We look at 10 films with (100) faces that contain silicon. The table gives their mean nearest-neighbour distance, surface energy and work function. The values were calculated in the unnamed code with r2SCAN.

| crystal | crystal structure | film | mean nearest-neighbour distance (Å) | surface energy (J/m²) | work function (eV) |
|---|---|---|---|---|---|
| Pt2SiGe(100) | Pmma | 9.9 Å | 2.444 | 0.6 | 4.81 |
| ThGaSi(100) | I-4m2 | 4.2 Å | 2.625 | 1.3 | 3.62 |
| LaCoSi(100) | P4/nmm | 10.0 Å | 2.460 | 1.3 | 2.85 |
| ThCoSi3(100) | I4mm | 6.2 Å | 2.396 | 1.4 | 3.92 |
| Si2GeSnC2(100) | I-4m2 | 5.2 Å | 2.014 | 1.6 | 5.07 |
| LaCu2Si2(100) | I4/mmm | 6.2 Å | 2.522 | 1.6 | 3.86 |
| NiPtSiGe(100) | P2_1 | 10.8 Å | 2.341 | 1.7 | 4.89 |
| CeCo2Si2(100) | I4/mmm | 7.8 Å | 2.352 | 1.9 | 4.14 |
| NbSiAs(100) | P4/nmm | 8.7 Å | 2.574 | 2.0 | 4.55 |
| ZrTaIr2Si2(100) | Pmn2_1 | 7.8 Å | 2.449 | 2.8 | 4.57 |

There is a trend. A larger work function tends to go with a smaller mean nearest-neighbour distance. Compare Pt2SiGe(100) and CeCo2Si2(100). The work function is larger for Pt2SiGe(100), 4.81 eV against 4.14 eV. Still, the mean nearest-neighbour distance of Pt2SiGe(100) is larger, 2.444 Å against 2.352 Å. 3 crystals in the table contain germanium. Their mean work function is 4.92 eV. The other crystals have a mean work function of 3.93 eV. Of all the crystals, Si2GeSnC2(100) has the largest work function. It is 5.07 eV. At the other end stands LaCoSi(100), with 2.85 eV.